## Computed mean nearest-neighbour distance and band gap, crystals of space group Pm

This table collects mean nearest-neighbour distance and band gap for 7 crystals of space group Pm, all obtained from LDA calculations in CP2K.

```
crystal,mean nearest-neighbour distance (Å),band gap (eV)
Ga2In2Sb3As,2.5809,0.00
Si3GeSn2N8,1.7738,2.48
Si3C3N8,1.5373,2.26
AlGaAsP,2.3659,1.24
Al3GaSb2As2,2.4913,0.38
Y2Sc6AlInN10,2.2097,0.25
GeSnS2,2.4619,0.33
```

Of all entries, Ga2In2Sb3As has the largest mean nearest-neighbour distance (2.5809 Å). The smallest belongs to Si3C3N8 (1.5373 Å). Crystals with a larger mean nearest-neighbour distance mostly have a smaller band gap. Al3GaSb2As2 departs from the tendency relative to Y2Sc6AlInN10: a larger mean nearest-neighbour distance (2.4913 Å against 2.2097 Å) with a larger band gap (0.38 eV against 0.25 eV). Calculations of this kind say nothing about whether each crystal can be made, and some of these crystals exist only on paper.